The electron affinity and band gap of films with (11-20) faces that contain nitrogen

For 6 films with (11-20) faces that contain nitrogen, we calculated the electron affinity and band gap with PW91, using GPAW 26.7.0. The results are collected in the table that follows. Before these calculations, each structure was relaxed with another method, PBEsol.

| crystal | crystal structure | film | electron affinity (eV) | band gap (eV) |
|---|---|---|---|---|
| ScGaN2(11-20) | P3m1 | 10.1 Å | 2.473 | 1.95 |
| AlBN2(11-20) | P3m1 | 7.1 Å | 2.502 | 2.50 |
| Ga2PN(11-20) | P3m1 | 3.5 Å | 3.196 | 2.32 |
| MgZnNF(11-20) | P-6m2 | 5.3 Å | 3.259 | 1.34 |
| Sc5Al3In2N10(11-20) | – | 8 Å, In at the surface | 3.406 | 0.28 |
| InN(11-20) | wurtzite | 5.3 Å | 4.830 | 0.41 |

Of all the crystals in the table, AlBN2(11-20) has the largest band gap, at 2.50 eV, and Sc5Al3In2N10(11-20) has the smallest, at 0.28 eV. As a rule of thumb, the electron affinity runs against the band gap here. A crystal whose band gap is larger mostly has an electron affinity that is smaller. The tendency does not hold everywhere. Compared with ScGaN2(11-20), AlBN2(11-20) has a larger band gap (2.50 eV against 1.95 eV) but a larger electron affinity (2.502 eV against 2.473 eV).